## Overview of crystals of space group Fmmm with calculated minimum optical phonon frequency, maximum zone-centre phonon frequency without LO shift and formation energy

This table gives calculated values, not measured ones: the minimum optical phonon frequency, maximum zone-centre phonon frequency without LO shift and formation energy of 7 crystals of space group Fmmm, obtained with PET-OMAD-S in UPET.

```
crystal   min. optical phonon at Γ (cm⁻¹)  max. phonon at Γ, no LO shift (cm⁻¹)  formation energy (eV/atom)
ZrTaSi                             104.64                                   386                       −0.73
Pt6Si2Ge                            52.88                                   361                       −0.62
HfMoSi                             114.72                                   410                       −0.56
TaMoSi                             118.00                                   448                       −0.48
Ta2WMo2                             65.39                                   224                       −0.04
TaW6                                48.81                                   203                       −0.02
VRe4                               −85.98                                   270                        0.09
```

The highest minimum optical phonon frequency belongs to TaMoSi (118.00 cm⁻¹), the lowest to VRe4 (−85.98 cm⁻¹). Crystals with a higher maximum zone-centre phonon frequency without LO shift mostly have a higher minimum optical phonon frequency as well. Counter to this tendency, the minimum optical phonon frequency of Pt6Si2Ge (52.88 cm⁻¹) is lower than that of Ta2WMo2 (65.39 cm⁻¹), even though the maximum zone-centre phonon frequency without LO shift of Pt6Si2Ge is higher (361 cm⁻¹ vs 224 cm⁻¹). For the 4 crystals that contain silicon, the mean minimum optical phonon frequency comes to 97.56 cm⁻¹. The remaining crystals average 9.41 cm⁻¹.

In this table, a negative frequency denotes an imaginary mode. Such a mode shows that the crystal does not remain stable in the given structure.